Below are the densities of 14 crystals of space group P1. They were calculated with VASP 6.6.1, using PBE. The mean atomic mass was not a result of the calculations. It followed directly from the formula.

| crystal | mean atomic mass (u) | density (g/cm³) |
|---|---|---|
| TaAl4 | 57.8 | 4.3 |
| Ba2ZnP2 | 80.4 | 4.6 |
| Cd2S5 | 55.0 | 2.7 |
| Si3B5 | 17.3 | 2.6 |
| Cd3Te2Se | 111.9 | 5.5 |
| S | 32.1 | 1.6 |
| Cd5O2 | 84.9 | 7.8 |
| Si4N | 25.3 | 3.0 |
| Cu3Ag2RhIr6 | 138.6 | 15.9 |
| NbAs4 | 78.5 | 6.0 |
| Zn4Ag4SiSnTe6Se4 | 96.1 | 5.4 |
| Si3S2 | 29.7 | 2.5 |
| Ru3B2 | 65.0 | 9.7 |
| RbBr | 82.7 | 3.2 |

- Crystals with a higher mean atomic mass mostly had a higher density as well.
- Zn4Ag4SiSnTe6Se4 and Ru3B2 did not follow this tendency. Zn4Ag4SiSnTe6Se4 had the higher mean atomic mass of the two (96.1 u against 65.0 u), but its density of 5.4 g/cm³ was lower than the 9.7 g/cm³ of Ru3B2.
- For Zn4Ag4SiSnTe6Se4 the atoms were heavier on average than for Ru3B2, but they took up more room (29.3 Å³ against 11.1 Å³), and this made Zn4Ag4SiSnTe6Se4 the less dense one.